Computed distance to the site's neighbours and change in volume per atom across point defects in crystals that contain germanium

The table below lists the distance to the site's neighbours and change in volume per atom of 10 point defects in crystals that contain germanium, all calculated with r2SCAN in VASP 6.6.1.

```
crystal      crystal structure                      defect  mean distance to neighbours (Å)  change in volume (%)
Si4Ge3Sn5                 P3m1   N-doped, cell of 36 atoms                             2.19                 -3.33
Si4GeSn2C5                  Cm                     12.5% B                             1.78                 -3.04
BaPtGe                   P2_13                     12.5% K                             3.80                 -0.22
ZnGeN2                    R-3m  Mg-doped, cell of 28 atoms                             2.21                 -0.16
Si3Ge5                      Cm                     8.33% P                             2.42                  0.06
Si2GeC                    P3m1                    6.25% Ga                             2.15                  0.26
Si3Ge5Sn2                   Cm  Ga-doped, cell of 30 atoms                             2.44                  0.44
Co3Pt5Si7Ge                 Pm                    14.3% Al                             2.56                  1.02
Si2GeN4                     Pm                     6.25% C                             1.84                  1.38
Ge2SnN4                     Cc                      25% Fe                             1.92                  1.43
```

Knowing the change in volume per atom of a crystal here says little about its distance to the site's neighbours.